Survey of band gap, volume per atom and density across crystals that contain scandium

The table below gives the band gap, volume per atom and density of 8 crystals that contain scandium, calculated with r2SCAN in VASP 6.6.1.

```
crystal     structure  band gap (eV)  volume per atom (Å³)  density (g/cm³)
ScPb2SbO6       Fm-3m           3.24                  13.4             8.41
ScTa2AlO8          P1           3.60                  10.5             7.44
LaScTaNbO8         P2           4.02                  12.8             6.33
ScSbTe2Se        Imm2           0.00                  29.0             5.74
ScSe         P6_3/mmc           0.00                  20.5             5.03
ScAlO3           C2/m           4.75                  11.3             3.54
YScAl4           Pmma           0.00                  19.1             3.50
Mg2ScCuS4        Amm2           0.61                  21.9             2.71
```

The band gap and the volume per atom broadly move in opposite directions: entries whose band gap is larger mostly have a volume per atom that is smaller. One departure from the trend involves Mg2ScCuS4 and YScAl4. The band gap is 0.61 eV for Mg2ScCuS4 and 0.00 eV for YScAl4, whereas the volume per atom is 21.9 Å³ and 19.1 Å³ respectively, so the volume per atom of Mg2ScCuS4 is larger despite its larger band gap. Of the crystals listed, ScSbTe2Se has the largest volume per atom, at 29.0 Å³, and ScTa2AlO8 the smallest volume per atom, at 10.5 Å³. Calculations of this kind do not show whether all of these crystals can be made, and some exist only on paper.